### Crystals that contain tantalum and their calculated density, volume per atom and Fermi velocity

The following table gives the calculated density, volume per atom and Fermi velocity for each of 9 crystals that contain tantalum. All values were obtained with PBE+rVV10L in VASP 6.6.1.

```
crystal     structure  density (g/cm³)  volume per atom (Å³)  mean Fermi velocity (×10⁵ m/s)
TaAl3          I4/mmm            6.853                  15.9                            3.42
TaS2              R3m            6.874                  19.7                            2.71
TaAl           P4/mmm           10.323                  16.7                            5.69
TaC       zinc blende           11.417                  14.0                            6.94
TaMoN2           Pmm2           12.056                  10.5                            4.36
TaB2           P6/mmm           12.187                   9.2                            8.64
Ta2Ni    antifluorite           13.371                  17.4                            3.04
TaCu           P4/mmm           13.531                  15.0                            4.67
TiTaW2         P4/mmm           15.031                  16.5                            4.76
```

A larger volume per atom is generally accompanied by a lower Fermi velocity in this table. One exception is TaAl. Its volume per atom of 16.7 Å³ exceeds the 10.5 Å³ of TaMoN2, while its Fermi velocity, at 5.69 ×10⁵ m/s, is higher than that of TaMoN2, at 4.36 ×10⁵ m/s. The volume per atom ranges from 9.2 Å³ for TaB2 to 19.7 Å³ for TaS2.